**Computed surface energy, density of states near the Fermi level and work function for a set of films with (100) faces that contain silicon**

Listed in the table are the surface energy, density of states near the Fermi level and work function of 6 films with (100) faces that contain silicon, computed with r2SCAN using the VASP 6.6.1 code.

| crystal | crystal structure | film | surface energy (J/m²) | DOS within 0.2 eV of the Fermi level (states/eV per atom) | work function (eV) |
|---|---|---|---|---|---|
| BaPtSi3(100) | I4mm | 11.0 Å | 0.86 | 0.41 | 3.5 |
| Ti3MoSi2C6(100) | C2 | 9.7 Å | 1.56 | 0.23 | 3.9 |
| Zr3Si(100) | P4_2/n | 10.9 Å | 1.95 | 1.02 | 3.5 |
| NiSi(100) | Pmmn | 8.8 Å | 1.63 | 0.37 | 4.9 |
| TiSi(100) | Cmmm | 5.4 Å | 1.68 | 0.82 | 3.9 |
| Ti2NiPtSi2(100) | Pmn2_1 | 3.7 Å | 2.35 | 0.71 | 4.4 |

Of all the crystals in the table, Zr3Si(100) has the highest density of states near the Fermi level, at 1.02 states/eV per atom, and Ti3MoSi2C6(100) the lowest density of states near the Fermi level, at 0.23 states/eV per atom. Crystals with a higher surface energy tend to have a higher density of states near the Fermi level as well, although the trend is not strict. Not every pair follows this pattern. Compare Ti3MoSi2C6(100) and BaPtSi3(100): Ti3MoSi2C6(100) has the higher surface energy, 1.56 J/m² to 0.86 J/m², and still its density of states near the Fermi level, 0.23 states/eV per atom, is lower than the 0.41 states/eV per atom of BaPtSi3(100).